The 13 films with (110) faces that contain cobalt considered here were each calculated with SevenNet-0, using SevenNet 0.13.0, and their surface energy and mean nearest-neighbour distance are collected in the table.

```
crystal         crystal structure    film  surface energy (J/m²)  mean nearest-neighbour distance (Å)
CdCo2Si(110)               P4/mmm   3.9 Å                    1.5                                2.496
TiAlCoCu(110)                P4mm   5.9 Å                    1.5                                2.476
Co3Ir(110)                 Cmc2_1  13.1 Å                    2.2                                2.475
Co2NiPd(110)                 Pmmm   8.3 Å                    1.5                                2.464
FeCo4(110)                 I4/mmm   5.3 Å                    2.4                                2.448
FeCo(110)               CsCl type  12.1 Å                    2.0                                2.440
AlFeCo2(110)              Heusler   4.0 Å                    2.4                                2.400
CrFeCoGe(110)               F-43m   8.0 Å                    1.7                                2.384
VCo2Si(110)               Heusler   6.0 Å                    1.5                                2.381
MnCo2Si(110)              Heusler   7.9 Å                    1.8                                2.374
HfCoIrSi2(110)               Cmme   9.5 Å                    1.6                                2.362
CoNiSi2(110)               P4/mmm   7.8 Å                    0.4                                2.348
CoNiB(110)                   Fmmm   5.3 Å                    2.3                                2.045
```

Of the crystals in the table, 5 contain silicon. Their surface energy averages 1.4 J/m², against 2.0 J/m² for the others. Taken across the table, surface energy and mean nearest-neighbour distance vary without any evident pattern between them.